### Sheets that contain selenium: electron affinity, ionisation energy and minimum direct gap

The electron affinity, ionisation energy and minimum direct gap given here for 7 sheets that contain selenium are computed values. They come from PBE calculations carried out with VASP. All calculations start from structures that PBE+D3(BJ) had already relaxed.

| crystal | form | electron affinity (eV) | ionisation energy (eV) | minimum direct gap (eV) |
|---|---|---|---|---|
| ZrHfSe4 | single layer | 5.092 | 5.5 | 0.41 |
| Bi2Se3 | 2 layers | 5.074 | 5.6 | 0.53 |
| TiPtSnSe6 | 3 layers | 4.893 | 5.4 | 0.51 |
| BiSbTe2Se | 2 layers | 4.448 | 4.9 | 0.50 |
| PtSnSe4 | 2 layers | 4.536 | 5.5 | 1.01 |
| As2Se3 | 2 layers | 4.394 | 5.1 | 0.79 |
| Ga3Se2S | single layer | 3.803 | 6.0 | 2.26 |

The minimum direct gap generally decreases with increasing electron affinity. This holds for most, though not necessarily all, of the crystals. An example against the trend is Bi2Se3. Its electron affinity of 5.074 eV exceeds the 4.448 eV of BiSbTe2Se. Its minimum direct gap of 0.53 eV is nonetheless larger than that of BiSbTe2Se, which is 0.50 eV. Of all crystals listed, ZrHfSe4 has the largest electron affinity (5.092 eV). Ga3Se2S has the smallest electron affinity (3.803 eV).